The table below lists the elastic constant C13, Poisson's ratio and longitudinal speed of sound of 17 crystals that contain zinc, calculated with PBEsol in Quantum ESPRESSO.

```
crystal            C13 (GPa)  Poisson's ratio  longitudinal speed of sound (km/s)
KZnAs (P6_3/mmc)           9             0.21                                 4.2
KZnSb (P4/nmm)            17             0.28                                 3.2
MgZn5Te6 (P3m1)           29             0.31                                 3.8
MgZnHgTe3 (P3m1)          29             0.34                                 3.3
CaZn2As2 (P-3m1)          32             0.26                                 4.7
MgZn2P2 (P-3m1)           37             0.27                                 5.7
Ba2ZnN2 (I4/mmm)          40             0.32                                 4.1
MgZnSe2 (R-3m)            42             0.29                                 4.7
Zn3Te2Se (I-4m2)          44             0.30                                 4.0
MgZnCd2S4 (P3m1)          44             0.36                                 4.7
Zn2TeSe (P-4m2)           46             0.30                                 4.1
ZnCd3S4 (P-4m2)           58             0.36                                 4.4
ZnAg2SnS4 (I-42m)         61             0.37                                 4.3
ZnCO3 (R-3c)              82             0.32                                 6.8
ZnF2 (rutile)             96             0.36                                 5.7
MgZnO2 (P-6m2)           101             0.34                                 6.9
ZnNiAu2 (P4/mmm)         154             0.36                                 4.0
```

The elastic constant C13 ranges from 9 GPa for KZnAs to 154 GPa for ZnNiAu2. On the whole, the elastic constant C13 follows the Poisson's ratio: where the Poisson's ratio is higher, the elastic constant C13 is usually higher too. One departure from the trend: MgZnHgTe3 has a higher Poisson's ratio than Zn3Te2Se (0.34 versus 0.30), while its elastic constant C13 is lower (29 GPa versus 44 GPa). MgZnCd2S4 and ZnCO3 do not follow the tendency either. For MgZnCd2S4 the Poisson's ratio is higher (0.36, as opposed to 0.32 for ZnCO3), whereas its elastic constant C13 is lower, 44 GPa compared with 82 GPa.